The following table holds the density of states near the Fermi level and formation energy of 11 crystals of space group Pmm2. The values come from calculations in VASP with PBE+D3(BJ).

```
crystal    DOS within 0.2 eV of the Fermi level (states/eV per atom)  formation energy (eV/atom)
VSnPbC                                                          0.67                      0.6612
Cu3BiP                                                          0.36                      0.1735
ZnCdSn2O4                                                       0.11                     −1.0772
InAgSeO                                                         0.23                     −0.1627
Al4As2PN                                                        0.20                      0.0746
GaAuSeS                                                         0.15                     −0.0755
Cu3SbP                                                          0.34                      0.1086
SiGeP2Cl2                                                       0.38                     −0.0339
Cu3AsP                                                          0.49                      0.1285
InB3N4                                                          0.12                     −0.1139
TiSnPbC                                                         0.60                      0.4139
```

The formation energy is highest for VSnPbC, at 0.6612 eV/atom, and lowest for ZnCdSn2O4, at −1.0772 eV/atom. Crystals with a higher formation energy tend to have a higher density of states near the Fermi level. The tendency does not hold for GaAuSeS compared with InAgSeO. Although the formation energy of GaAuSeS is higher, at −0.0755 eV/atom against −0.1627 eV/atom, its density of states near the Fermi level of 0.15 states/eV per atom is lower than the 0.23 states/eV per atom of InAgSeO. In Cu3AsP 0.1285 eV/atom, Cu3SbP 0.1086 eV/atom, Cu3BiP 0.1735 eV/atom, only one element changes, down its group, and the formation energy changes direction along the way. Whether each of these crystals can be made is not settled by such calculations, and some of them exist only on paper.